Using VASP 6.6.1 with PBE0, we calculated the minimum direct gaps of 10 crystals of space group I4/mmm, and the results are collected in the table. Prior to these calculations, r2SCAN was used to relax the structures. The mean atomic mass needs no calculation beyond the formula itself.

```
crystal     mean atomic mass (u)  minimum direct gap (eV)
Pb3Te2S                      151                    1.365
Na3ScCl4F2                    29                    6.539
ScAg3Cl4F2                    55                    5.074
Sc2GaN3                       34                    2.329
Ba3In2O6                      67                    3.478
K3ScCl4F2                     34                    6.313
Cu2PbS2                       80                    1.631
Ag5Cl4F                       70                    3.380
BaCu2Se2                      84                    1.912
GaIn2N3                       57                    2.635
```

Sorting by mean atomic mass shows a tendency: the higher the mean atomic mass, the smaller the minimum direct gap, with some departures. For Ba3In2O6 (mean atomic mass 67 u, minimum direct gap 3.478 eV) and Sc2GaN3 (mean atomic mass 34 u, minimum direct gap 2.329 eV), the tendency fails: the higher mean atomic mass belongs to Ba3In2O6, yet its minimum direct gap is larger. Values of minimum direct gap range from 1.365 eV for Pb3Te2S up to 6.539 eV for Na3ScCl4F2. Mean minimum direct gap: 5.326 eV for the 4 crystals that contain chlorine, 2.225 eV for the others.